Calculated with MS-B86bl in VASP, the mean nearest-neighbour distance, formation energy and minimum direct gap of 11 crystals of three elements are collected in the table below.

| crystal | structure | mean nearest-neighbour distance (Å) | formation energy (eV/atom) | minimum direct gap (eV) |
|---|---|---|---|---|
| RbCdF3 | cubic perovskite | 2.449 | −2.30 | 4.8 |
| NaCdF3 | cubic perovskite | 2.407 | −2.13 | 4.8 |
| CsCdF3 | cubic perovskite | 2.482 | −2.30 | 4.6 |
| SrCaO2 | P4/mmm | 2.531 | −2.69 | 3.8 |
| SiGe6O8 | F-43m | 1.834 | −1.35 | 3.0 |
| SiPb6O8 | F-43m | 2.019 | −1.31 | 2.6 |
| SrMgO2 | P4/mmm | 2.426 | −2.26 | 2.2 |
| CaSiAs2 | I-42d | 2.514 | −0.58 | 1.8 |
| MgSiAs2 | I-42d | 2.441 | −0.34 | 1.5 |
| LiNbSe3 | R3c | 2.478 | −0.72 | 1.0 |
| Al6SbP5 | P3m1 | 2.409 | −0.55 | 0.8 |

Crystals with a higher formation energy mostly have a smaller minimum direct gap, though not in every case. One exception: NaCdF3 has the higher formation energy (−2.13 eV/atom against −2.69 eV/atom for SrCaO2), yet its minimum direct gap (4.8 eV) is larger than that of SrCaO2 (3.8 eV). For the 3 entries that contain cadmium, the mean minimum direct gap comes to 4.7 eV. For the rest it is 2.1 eV. Close in formation energy (−2.30 eV/atom vs. −2.26 eV/atom), CsCdF3 and SrMgO2 still differ clearly in minimum direct gap: 4.6 eV against 2.2 eV.